Calculated net spin moment per atom, volume per atom and formation energy for crystals of space group P6_3/mcm

The table below lists the net spin moment per atom, volume per atom and formation energy of 16 crystals of space group P6_3/mcm, as calculated with PBE+U in VASP. The mean atomic mass is not a result of the calculations. It follows directly from the chemical formula.

```json
[
  {"crystal": "GdSiNO2", "mean atomic mass (u)": 46.27, "net moment per atom (μB)": 1.34, "volume per atom (Å³)": 14.07, "formation energy (eV/atom)": -1.80},
  {"crystal": "Rb3KMn2O6", "mean atomic mass (u)": 41.78, "net moment per atom (μB)": 0.50, "volume per atom (Å³)": 15.18, "formation energy (eV/atom)": -1.59},
  {"crystal": "Gd2Zr3Ir3", "mean atomic mass (u)": 145.60, "net moment per atom (μB)": 1.83, "volume per atom (Å³)": 21.23, "formation energy (eV/atom)": -0.57},
  {"crystal": "Gd5Si3C", "mean atomic mass (u)": 98.06, "net moment per atom (μB)": 4.04, "volume per atom (Å³)": 23.10, "formation energy (eV/atom)": -0.53},
  {"crystal": "Gd2Lu3Si3", "mean atomic mass (u)": 115.46, "net moment per atom (μB)": 1.86, "volume per atom (Å³)": 24.04, "formation energy (eV/atom)": -0.64},
  {"crystal": "Eu2Lu3Si3", "mean atomic mass (u)": 114.14, "net moment per atom (μB)": 1.80, "volume per atom (Å³)": 25.62, "formation energy (eV/atom)": -0.44},
  {"crystal": "Gd3CrSb5", "mean atomic mass (u)": 125.84, "net moment per atom (μB)": 2.06, "volume per atom (Å³)": 25.90, "formation energy (eV/atom)": -0.66},
  {"crystal": "Gd3TiSb5", "mean atomic mass (u)": 125.38, "net moment per atom (μB)": 0.79, "volume per atom (Å³)": 25.96, "formation energy (eV/atom)": -0.85},
  {"crystal": "Gd5NiBi3", "mean atomic mass (u)": 163.54, "net moment per atom (μB)": 4.25, "volume per atom (Å³)": 27.93, "formation energy (eV/atom)": -0.69},
  {"crystal": "Gd2Lu3Tl3", "mean atomic mass (u)": 181.57, "net moment per atom (μB)": 0.00, "volume per atom (Å³)": 28.85, "formation energy (eV/atom)": -0.24},
  {"crystal": "Gd5SnPb3", "mean atomic mass (u)": 169.62, "net moment per atom (μB)": 4.17, "volume per atom (Å³)": 29.54, "formation energy (eV/atom)": -0.56},
  {"crystal": "Eu3ZrBi3Sb2", "mean atomic mass (u)": 157.51, "net moment per atom (μB)": 0.78, "volume per atom (Å³)": 30.55, "formation energy (eV/atom)": -0.68},
  {"crystal": "Eu5NiSn3", "mean atomic mass (u)": 130.51, "net moment per atom (μB)": 3.92, "volume per atom (Å³)": 32.09, "formation energy (eV/atom)": -0.43},
  {"crystal": "Eu5CuSb3", "mean atomic mass (u)": 132.07, "net moment per atom (μB)": 3.89, "volume per atom (Å³)": 32.28, "formation energy (eV/atom)": -0.85},
  {"crystal": "Eu3Y2Bi3", "mean atomic mass (u)": 157.58, "net moment per atom (μB)": 2.92, "volume per atom (Å³)": 33.51, "formation energy (eV/atom)": -0.77},
  {"crystal": "Eu5CuPb3", "mean atomic mass (u)": 160.55, "net moment per atom (μB)": 4.00, "volume per atom (Å³)": 34.24, "formation energy (eV/atom)": -0.40}
]
```

The volume per atom ranges from 14.07 Å³ for GdSiNO2 to 34.24 Å³ for Eu5CuPb3. On the whole, the crystals with the larger volume per atom are also those with the higher mean atomic mass. An exception is Eu5CuSb3. Its volume per atom of 32.28 Å³ exceeds the 27.93 Å³ of Gd5NiBi3, but its mean atomic mass, 132.07 u, is lower than that of Gd5NiBi3, 163.54 u. Likewise, Gd3TiSb5 has a larger volume per atom than Gd2Zr3Ir3, 25.96 Å³ as opposed to 21.23 Å³, but its mean atomic mass of 125.38 u is lower than that of Gd2Zr3Ir3, which is 145.60 u. A mean volume per atom of 31.38 Å³ is found for the 6 crystals that contain europium, compared with 23.58 Å³ for the rest.